For 20 crystals that contain oxygen, the minimum optical phonon frequency, mean nearest-neighbour distance and minimum direct gap were computed at the PBE level in the unnamed plane-wave code and are listed here.

```json
[
  {"crystal": "Ti2Ge3SnO9 (P4/mmm)", "min. optical phonon at Γ (cm⁻¹)": -240, "mean nearest-neighbour distance (Å)": 2.10, "minimum direct gap (eV)": 2.104},
  {"crystal": "TiO2 (P6_222)", "min. optical phonon at Γ (cm⁻¹)": 24, "mean nearest-neighbour distance (Å)": 1.82, "minimum direct gap (eV)": 3.438},
  {"crystal": "Zn3CdO4 (P3m1)", "min. optical phonon at Γ (cm⁻¹)": 46, "mean nearest-neighbour distance (Å)": 2.01, "minimum direct gap (eV)": 0.214},
  {"crystal": "Al2CO (P-6m2)", "min. optical phonon at Γ (cm⁻¹)": 296, "mean nearest-neighbour distance (Å)": 2.01, "minimum direct gap (eV)": 1.769},
  {"crystal": "TaAlSn2O6 (P4/mmm)", "min. optical phonon at Γ (cm⁻¹)": -143, "mean nearest-neighbour distance (Å)": 2.08, "minimum direct gap (eV)": 1.280},
  {"crystal": "ScBiO3 (R3c)", "min. optical phonon at Γ (cm⁻¹)": 72, "mean nearest-neighbour distance (Å)": 2.11, "minimum direct gap (eV)": 3.239},
  {"crystal": "SnO2 (P4_2/mnm)", "min. optical phonon at Γ (cm⁻¹)": 109, "mean nearest-neighbour distance (Å)": 2.09, "minimum direct gap (eV)": 0.680},
  {"crystal": "NaTa3Zn2O10 (P4/mmm)", "min. optical phonon at Γ (cm⁻¹)": -181, "mean nearest-neighbour distance (Å)": 2.05, "minimum direct gap (eV)": 0.656},
  {"crystal": "Ba2SrSn3O9 (P4/mmm)", "min. optical phonon at Γ (cm⁻¹)": 45, "mean nearest-neighbour distance (Å)": 2.24, "minimum direct gap (eV)": 1.253},
  {"crystal": "LiH2ClO (Cmcm)", "min. optical phonon at Γ (cm⁻¹)": 90, "mean nearest-neighbour distance (Å)": 1.44, "minimum direct gap (eV)": 5.385},
  {"crystal": "HfSnO4 (I4_1md)", "min. optical phonon at Γ (cm⁻¹)": 72, "mean nearest-neighbour distance (Å)": 2.09, "minimum direct gap (eV)": 2.072},
  {"crystal": "Zr2N2O (P2_1/m)", "min. optical phonon at Γ (cm⁻¹)": -41, "mean nearest-neighbour distance (Å)": 2.09, "minimum direct gap (eV)": 1.576},
  {"crystal": "LuAlO3 (R-3c)", "min. optical phonon at Γ (cm⁻¹)": -90, "mean nearest-neighbour distance (Å)": 1.96, "minimum direct gap (eV)": 4.964},
  {"crystal": "CdSO4 (Pmn2_1)", "min. optical phonon at Γ (cm⁻¹)": 62, "mean nearest-neighbour distance (Å)": 1.62, "minimum direct gap (eV)": 3.235},
  {"crystal": "ZrTiSn2O6 (Pmm2)", "min. optical phonon at Γ (cm⁻¹)": -39, "mean nearest-neighbour distance (Å)": 2.00, "minimum direct gap (eV)": 1.689},
  {"crystal": "YAlO3 (cubic perovskite)", "min. optical phonon at Γ (cm⁻¹)": -97, "mean nearest-neighbour distance (Å)": 2.01, "minimum direct gap (eV)": 3.454},
  {"crystal": "Al2MoO6 (P4_2/mnm)", "min. optical phonon at Γ (cm⁻¹)": 80, "mean nearest-neighbour distance (Å)": 1.90, "minimum direct gap (eV)": 0.863},
  {"crystal": "Sr3Ti2SnO9 (P4/mmm)", "min. optical phonon at Γ (cm⁻¹)": -186, "mean nearest-neighbour distance (Å)": 2.14, "minimum direct gap (eV)": 2.254},
  {"crystal": "CeSO (half-Heusler)", "min. optical phonon at Γ (cm⁻¹)": 117, "mean nearest-neighbour distance (Å)": 2.64, "minimum direct gap (eV)": 1.190},
  {"crystal": "SrCa2Zr3O9 (P4/mmm)", "min. optical phonon at Γ (cm⁻¹)": -161, "mean nearest-neighbour distance (Å)": 2.24, "minimum direct gap (eV)": 3.638}
]
```

In this table, the mean nearest-neighbour distance and the minimum optical phonon frequency showed no clear relation to each other. Taking only the 4 crystals that contain titanium gave a mean minimum optical phonon frequency of -110 cm⁻¹. The other crystals averaged 17 cm⁻¹. Frequencies listed as negative in the table were imaginary frequencies. Wherever one appeared, the structure was not stable in the form that was calculated.